**Point defects in crystals that contain hafnium: change in volume per atom, gap between filled and empty levels and maximum atomic spin moment**

Calculated quantities: change in volume per atom, gap between filled and empty levels and maximum atomic spin moment. Set: 8 point defects in crystals that contain hafnium. Method: PBEsol. Program: unnamed code.

```
crystal,crystal structure,defect,change in volume (%),gap between filled and empty levels (eV),max. spin moment of an atom (μB)
Hf3N4,I-43d,16.7% Mn,1.22,0.46,2.39
Hf2TiVO8,Pm,"F-doped, cell of 24 atoms",0.84,0.07,1.10
Mg2HfGeO6,R3,"Ga-doped, cell of 40 atoms",-1.20,0.00,0.08
ThHf2O6,P-31m,16.7% N,1.82,0.54,0.59
HfO2,Pca2_1,12.5% H,-0.70,0.00,0.09
HfW2O8,P-3m1,"Ta-doped, cell of 33 atoms",0.97,0.00,0.48
ZrHfTi2O8,Cmm2,12.5% V,-0.35,0.10,0.75
SrHfTiPbO6,I-4,"V-doped, cell of 40 atoms",-0.56,0.00,0.69
```

The data show a tendency for a larger change in volume per atom to go with a larger gap between filled and empty levels. Compare Ta-doped HfW2O8 (change in volume per atom 0.97 %, gap between filled and empty levels 0.00 eV) with ZrHfTi2O8 with 12.5% V (change in volume per atom -0.35 %, gap between filled and empty levels 0.10 eV). Here the crystal with the larger change in volume per atom has the smaller gap between filled and empty levels.